This table gives band gaps for 7 crystals that contain mercury. The values are not measured. They were calculated with PBE+D3(BJ), using CP2K 2026.2. Before these calculations, the structures had been relaxed with PBEsol, which is a different method. Only the mean atomic mass does not come from the calculations. It is computed from the formula.

| crystal | structure | mean atomic mass (u) | band gap (eV) |
|---|---|---|---|
| Hg2TeSe | P3m1 | 152 | 0.0 |
| Hg4Sb | R-3m | 185 | 0.0 |
| ZnCd3HgTe5 | Cm | 124 | 0.5 |
| Hg6Si2O7 | C2/m | 91 | 1.3 |
| CdHgPBr | Pmm2 | 106 | 1.0 |
| Zn3HgSe4 | Pm | 89 | 0.5 |
| K2HgO2 | I4/mmm | 62 | 2.2 |

When the crystals are compared by mean atomic mass, those with a higher mean atomic mass mostly have a smaller band gap. CdHgPBr and Zn3HgSe4 do not follow this tendency. CdHgPBr has the higher mean atomic mass (106 u against 89 u), but its band gap is larger (1.0 eV against 0.5 eV).